Using Quantum ESPRESSO 7.5 with PBE, we computed the electron affinity, ionisation energy and minimum direct gap for a set of 6 films with (101) faces, listed in the table that follows. The crystal structures were relaxed beforehand with PBEsol.

| crystal | crystal structure | film | electron affinity (eV) | ionisation energy (eV) | minimum direct gap (eV) |
|---|---|---|---|---|---|
| Ge3Se2O4(101) | – | 7 Å, Se at the surface | 4.551 | 5.241 | 0.9 |
| TiO2(101) | – | 10 Å, O at the surface | 4.558 | 6.712 | 2.2 |
| Ge3S2O4(101) | – | 7 Å, S at the surface | 5.151 | 6.240 | 1.1 |
| Ti2SeO3(101) | – | 10 Å, Se at the surface | 5.430 | 6.340 | 1.0 |
| GeO2(101) | rutile | 9.7 Å | 5.561 | 7.328 | 1.8 |
| Ti2SO3(101) | – | 10 Å, S at the surface | 5.642 | 7.210 | 1.6 |

Crystals with a higher ionisation energy mostly have a larger minimum direct gap as well, though the trend is not strict. Compare Ti2SeO3(101) with Ge3S2O4(101): the ionisation energy is higher for Ti2SeO3(101) (6.340 eV against 6.240 eV), while the minimum direct gap is smaller (1.0 eV against 1.1 eV). The minimum direct gap spans from 0.9 eV for Ge3Se2O4(101) up to 2.2 eV for TiO2(101).